# Table of density of states near the Fermi level and substitution energy for point defects in crystals that contain titanium

I ran r2SCAN calculations in VASP on 11 point defects in crystals that contain titanium to get their density of states near the Fermi level and substitution energy. The table gives the results.

| crystal | crystal structure | defect | DOS within 0.4 eV of the Fermi level (states/eV per atom) | substitution energy (eV) |
|---|---|---|---|---|
| Ti3AlC | Pm-3m | Cd-doped, cell of 35 atoms | 0.623 | 0.6 |
| TiNbO4 | Pmma | Zr-doped, cell of 24 atoms | 0.569 | -0.5 |
| Ti2Al2NiCu2Ir | P-4m2 | Zn-doped, cell of 32 atoms | 0.516 | 0.1 |
| Ti2N | I4_1/amd | F-doped, cell of 30 atoms | 0.515 | 1.1 |
| TiMo7 | Cmmm | Nb-doped, cell of 32 atoms | 0.507 | 0.3 |
| TiAl3 | Cu3Au type | Zn-doped, cell of 32 atoms | 0.498 | -0.1 |
| TiMoCN | P3m1 | F-doped, cell of 32 atoms | 0.454 | -2.7 |
| LaTi2BiO6 | R32 | Cl-doped, cell of 30 atoms | 0.439 | 3.2 |
| Ti2NbAl9 | C2/m | Hg-doped, cell of 24 atoms | 0.388 | 1.5 |
| ZrTi2CN2 | I4mm | P-doped, cell of 30 atoms | 0.331 | 4.5 |
| TiTaNb2N4 | P3m1 | Zr-doped, cell of 32 atoms | 0.306 | -1.0 |

- In this set the density of states near the Fermi level is lowest for Zr-doped TiTaNb2N4 (0.306 states/eV per atom) and highest for Cd-doped Ti3AlC (0.623 states/eV per atom).
- The substitution energy and the density of states near the Fermi level appear unrelated here.
- I get a mean density of states near the Fermi level of 0.402 states/eV per atom for the 4 crystals that contain nitrogen and 0.506 states/eV per atom for the remaining ones.

For the defect energies I assume neutral defects and atoms exchanged with the pure elements.